### Crystals that contain aluminium compared by band gap, density of states near the Fermi level and volume per atom

For this comparison I took 10 crystals that contain aluminium and calculated their band gap, density of states near the Fermi level and volume per atom with PBE+D4, using CP2K 2026.2. I include the mean atomic mass for reference. It depends only on the formula.

| crystal | band gap (eV) | mean atomic mass (u) | DOS within 0.2 eV of the Fermi level (states/eV per atom) | volume per atom (Å³) |
|---|---|---|---|---|
| AlAg (C2/m) | 0.00 | 67 | 0.4 | 16.345 |
| AlBAs2 (P-3m1) | 0.00 | 47 | 0.3 | 17.478 |
| AlBP2 (P-3m1) | 0.00 | 25 | 0.3 | 15.196 |
| Al2CuAg (Pmm2) | 0.00 | 56 | 0.2 | 14.734 |
| Al3SbPN (Imm2) | 0.00 | 41 | 0.2 | 18.480 |
| Al2Ga2AsN3 (P3m1) | 0.00 | 39 | 0.2 | 13.230 |
| Al3AsN2 (Imm2) | 0.00 | 31 | 0.1 | 13.273 |
| Al2B2AsN3 (R3m) | 0.00 | 24 | 0.1 | 10.201 |
| Al2In2SbAs2N (Pmm2) | 0.00 | 71 | 0.1 | 22.915 |
| KAlTeS (Pmm2) | 0.00 | 56 | 0.1 | 31.711 |

I see a general tendency for the mean atomic mass to be higher when the volume per atom is larger. It is a tendency, not a law. Al3SbPN and Al2CuAg break the pattern. With 18.480 Å³, Al3SbPN has the larger volume per atom (against 14.734 Å³ for Al2CuAg), while its mean atomic mass of 41 u is lower than the 56 u of Al2CuAg. Likewise, AlBP2 has a larger volume per atom than Al2Ga2AsN3 (15.196 Å³ and 13.230 Å³), while the mean atomic mass of AlBP2, 25 u, is lower than the 39 u of Al2Ga2AsN3. If I sort the table by volume per atom, KAlTeS comes out on top at 31.711 Å³ and Al2B2AsN3 at the bottom at 10.201 Å³.

Band gaps from PBE+D4 tend to fall below the measured ones.